## Distance to the site's neighbours, substitution energy and change in volume per atom of point defects in crystals that contain yttrium

The table below lists distance to the site's neighbours, substitution energy and change in volume per atom for 12 point defects in crystals that contain yttrium, calculated with PET-OMat-S in UPET 0.3.1.

```
crystal	crystal structure	defect	mean distance to neighbours (Å)	substitution energy (eV)	change in volume (%)
YAgF4	R-3m	Hf-doped, cell of 24 atoms	2.154	2.40	2.40
YSc2N3	C2/m	Ti-doped, cell of 24 atoms	2.216	0.47	-1.71
YCo2Ge2	I4/mmm	Fe-doped, cell of 25 atoms	2.325	0.29	0.16
BaY2O4	spinel	Ca-doped, cell of 56 atoms	2.337	-0.60	-1.34
YAl3N4	C2/m	Cd-doped, cell of 32 atoms	2.366	4.33	2.55
YAlO3	Imma	Sr-doped, cell of 40 atoms	2.490	2.81	0.92
YNi2	cubic Laves	Co-doped, cell of 24 atoms	2.521	0.42	-0.16
LaYO3	R32	Sr-doped, cell of 30 atoms	2.561	3.58	2.06
YIr2	cubic Laves	Ni-doped, cell of 24 atoms	2.629	0.39	-0.98
Y2PF3	Cmmm	Si-doped, cell of 24 atoms	2.855	2.53	1.99
CaYMg4	F-43m	Cd-doped, cell of 24 atoms	3.025	-0.50	-0.93
Y	hcp	La-doped, cell of 36 atoms	3.627	0.08	0.44
```

Change in volume per atom tends to follow substitution energy: the entries with a higher substitution energy mostly show a larger change in volume per atom. Ti-doped YSc2N3 goes against this: its substitution energy is higher than that of La-doped Y (0.47 eV against 0.08 eV), yet its change in volume per atom is smaller (-1.71 % against 0.44 %). The substitution energy of Cd-doped YAl3N4 is the highest in the set (4.33 eV), and that of Ca-doped BaY2O4 is the lowest (-0.60 eV).